For 15 crystals that contain copper, the table gives the elastic constant C11 and formation energy as we calculate them with SevenNet-l3i5, using SevenNet 0.13.0.

```
crystal      structure  C11 (GPa)  formation energy (eV/atom)
Cu5Sn3           P-6m2      132.2                       0.110
Cu7Au            P-6m2      196.4                       0.000
ZnGaCu2         P4/mmm      143.5                      -0.089
GaNiCuAu         F-43m      144.3                      -0.116
Zr3Cu3AuPb2      P-62m      114.7                      -0.141
Ni3Cu3Se5S        P3m1       90.2                      -0.161
CuAgCl2         P4/mmm       60.9                      -0.282
Cu2O             Pn-3m      105.6                      -0.425
Ga5CuSe8         F-43m       50.4                      -0.426
Al3CoCu           P3m1      205.2                      -0.439
In5CuSe8         F-43m       60.1                      -0.472
HfCu2HgS4        I-42m       69.4                      -0.607
Al3NiCuPt         P4mm      127.1                      -0.625
GaInCu2O5     P6_3/mmc      176.4                      -1.111
ScGa3Cu4O8       P-3m1      201.0                      -1.575
```

For these crystals, the formation energy tells us little about the elastic constant C11: the two show no clear relation. Al3CoCu has the highest elastic constant C11 in the table, 205.2 GPa, and Ga5CuSe8 has the lowest elastic constant C11, 50.4 GPa.